Each row of the table is one of 18 sheets that contain selenium. The columns give the electron affinity and layer spacing from rev-vdW-DF2 calculations. CP2K was used for all of them.

```
crystal                             form  electron affinity (eV)  layer spacing (Å)
MoSe2                           2 layers                    3.95               6.56
W2SeS3                          2 layers                    3.73               6.32
PtSnSe2S2                       2 layers                    5.17               5.51
GeSn2Se6                        2 layers                    5.82               6.07
ZrSeS                           3 layers                    5.41               6.01
PtSnSe3S                        2 layers                    5.00               5.83
Bi2TeSe2                        2 layers                    5.33               9.80
ZrHf3Se8                        2 layers                    5.31               6.23
WMoSe3S                         2 layers                    3.76               6.46
ZrHfTiSe6                       2 layers                    5.49               6.16
ZrHfSe4                         2 layers                    5.35               6.22
InSe       turned 180°, Se over a hollow                    4.99               8.38
WTeSe                           4 layers                    3.36               6.78
PbBi2Se4                        2 layers                    5.39              13.31
CdPSe3                          2 layers                    4.79               6.71
WSeS                            3 layers                    3.99               6.49
WSe2                            3 layers                    3.89               6.62
GeSe                            4 layers                    3.79               5.58
```

In this table, knowing the electron affinity of a crystal tells us little about its layer spacing.